For 10 crystals that contain carbon, the minimum direct gap and mean nearest-neighbour distance were calculated with PBE in VASP and are given in the table.

```
crystal   structure  minimum direct gap (eV)  mean nearest-neighbour distance (Å)
HfAlCN         P3m1                    0.240                                2.150
Si7C          I-42m                    0.380                                2.105
Ge3Pb2C5         C2                    0.936                                2.056
Ga4C3          R-3m                    1.006                                2.027
Sn2CN4           Pm                    0.212                                1.778
Ag2CO3     P6_3/mmc                    0.945                                1.718
SrCaC2O6     Pmc2_1                    4.825                                1.536
Si3CO8         Fmm2                    5.262                                1.513
CO2             R32                    6.038                                1.397
SiC5N8          I-4                    1.179                                1.382
```

In general, the minimum direct gap is smaller where the mean nearest-neighbour distance is larger. Si7C has a larger mean nearest-neighbour distance than Sn2CN4, 2.105 Å against 1.778 Å. Its minimum direct gap is nevertheless larger, 0.380 eV against 0.212 eV. The largest minimum direct gap in the table belongs to CO2, at 6.038 eV, and the smallest to Sn2CN4, at 0.212 eV. Crystals that contain oxygen, 4 in number, have a mean minimum direct gap of 4.268 eV, while the rest average 0.659 eV. With a mean nearest-neighbour distance of 1.397 Å, CO2 is close to SiC5N8 at 1.382 Å. The minimum direct gap of CO2, 6.038 eV, differs clearly from the 1.179 eV of SiC5N8.